The table lists the net spin moment per atom, density of states near the Fermi level and degree of spin polarisation near the Fermi level of 13 crystals of two elements, which we calculate with r2SCAN in VASP. The structures come from a prior relaxation with PBEsol. We take the mean atomic mass directly from the formula, not from the calculations.

```
crystal,structure,net moment per atom (μB),mean atomic mass (u),DOS within 0.2 eV of the Fermi level (states/eV per atom),degree of spin polarisation (%)
NiCu,P2/m,0.2,61.1,0.7,51
CoCu3,C2/m,0.5,62.4,0.5,40
NiPd3,C2/c,0.5,94.5,0.8,60
NiPd,C2/m,0.6,82.6,1.1,77
MnAu4,I4/m,0.9,168.6,0.3,5
CoAg,R-3m,0.9,83.4,0.5,53
Co4N,P-43m,1.1,49.9,0.9,63
ZrFe2,cubic Laves,1.1,67.6,0.5,0
Co3Au,Cu3Au type,1.4,93.4,0.7,65
CoRh,C2/m,1.4,80.9,1.1,42
Al2Fe5,R-3m,1.6,47.6,0.6,45
GaFe3,P6_3/mmc,1.8,59.3,0.5,35
MnFe3,P2/m,1.9,55.6,0.7,41
```

The density of states near the Fermi level and the degree of spin polarisation near the Fermi level tend to move together: where the density of states near the Fermi level is higher, the degree of spin polarisation near the Fermi level is usually higher too. A case that does not fit is the comparison of CoRh (density of states near the Fermi level 1.1 states/eV per atom, degree of spin polarisation near the Fermi level 42 %) with Co3Au (density of states near the Fermi level 0.7 states/eV per atom, degree of spin polarisation near the Fermi level 65 %), where the higher density of states near the Fermi level is accompanied by a lower degree of spin polarisation near the Fermi level. For the 3 crystals that contain nickel, the mean degree of spin polarisation near the Fermi level is 63 %, compared with 39 % for the rest. Among the crystals, NiPd reaches the highest degree of spin polarisation near the Fermi level with 77 %, while ZrFe2 shows the lowest degree of spin polarisation near the Fermi level with 0 %.